In Quantum ESPRESSO 7.5, we ran PBEsol calculations on 14 crystals that contain caesium. The table holds the resulting volume per atom and effective electron mass. The mean atomic mass follows from the formula of each crystal, so it is not a calculated result.

| crystal | volume per atom (Å³) | mean atomic mass (u) | electron mass (mₑ) |
|---|---|---|---|
| CsSbP2O8 (P-3) | 15.67 | 37 | 1.07 |
| CsNO3 (R3m) | 20.51 | 39 | 2.48 |
| CsRb3H4 (Pm-3m) | 27.38 | 49 | 0.47 |
| CsS3Br (R3m) | 32.58 | 62 | 1.66 |
| Cs4HfSnCl12 (R-3m) | 30.74 | 70 | 0.92 |
| CsScTl2F6 (I4/m) | 19.77 | 70 | 0.53 |
| CsRbBa2Cl6 (P4/mmm) | 41.61 | 71 | 0.48 |
| Cs2TiAg2S4 (P4_2/mcm) | 26.55 | 73 | 0.81 |
| CsAgO (I4/mmm) | 26.11 | 86 | 0.39 |
| Cs6Cl4O (R-3c) | 37.24 | 87 | 0.39 |
| Cs2BrF (Heusler) | 32.04 | 91 | 0.35 |
| CsAu2Cl3 (Cmcm) | 28.98 | 106 | 0.59 |
| CsSnI2Br (Pmmm) | 42.05 | 117 | 0.21 |
| Cs2HgS (Heusler) | 35.13 | 125 | 0.30 |

The largest effective electron mass in the table belongs to CsNO3 and the smallest effective electron mass to CsSnI2Br. As a tendency, a crystal with a larger effective electron mass has a lower mean atomic mass. Not every pair fits. Take Cs2TiAg2S4 (effective electron mass 0.81 mₑ, mean atomic mass 73 u) and CsRb3H4 (effective electron mass 0.47 mₑ, mean atomic mass 49 u): Cs2TiAg2S4 has the larger effective electron mass, yet its mean atomic mass is higher.